This table gathers calculated density of states near the Fermi level and volume per atom for 10 crystals of space group Pm-3m. The calculations were done in VASP 6.6.1 with TPSS. The column with the mean atomic mass needs no calculation, since the formula fixes it.

| crystal | mean atomic mass (u) | DOS within 0.2 eV of the Fermi level (states/eV per atom) | volume per atom (Å³) |
|---|---|---|---|
| Ba3GaO | 99.54 | 1.0 | 31.82 |
| Ti3AlGe | 48.64 | 0.9 | 19.94 |
| Ti3AlB | 36.28 | 0.6 | 15.36 |
| S | 32.06 | 0.5 | 17.39 |
| InNi3N | 60.98 | 0.4 | 11.41 |
| In4CN3 | 64.16 | 0.3 | 13.13 |
| YC6 | 23.00 | 0.3 | 9.80 |
| Zr4CN3 | 52.37 | 0.3 | 12.33 |
| HfIn3N4 | 72.37 | 0.3 | 12.92 |
| Sc4CN3 | 29.23 | 0.2 | 11.81 |

The volume per atom spans from 9.80 Å³ for YC6 to 31.82 Å³ for Ba3GaO. Crystals with a higher density of states near the Fermi level mostly have a larger volume per atom as well.

InNi3N and In4CN3 go against this. Although InNi3N has the higher density of states near the Fermi level of the two, 0.4 states/eV per atom against 0.3 states/eV per atom, its volume per atom is smaller, 11.41 Å³ against 13.13 Å³. A similar exception appears for YC6 and Sc4CN3. Here the density of states near the Fermi level of YC6 is higher, 0.3 states/eV per atom against 0.2 states/eV per atom for Sc4CN3, but the volume per atom of YC6 is smaller: 9.80 Å³ compared with 11.81 Å³. Taking only the 5 crystals that contain nitrogen, we get a mean volume per atom of 12.32 Å³. The other crystals give 18.86 Å³.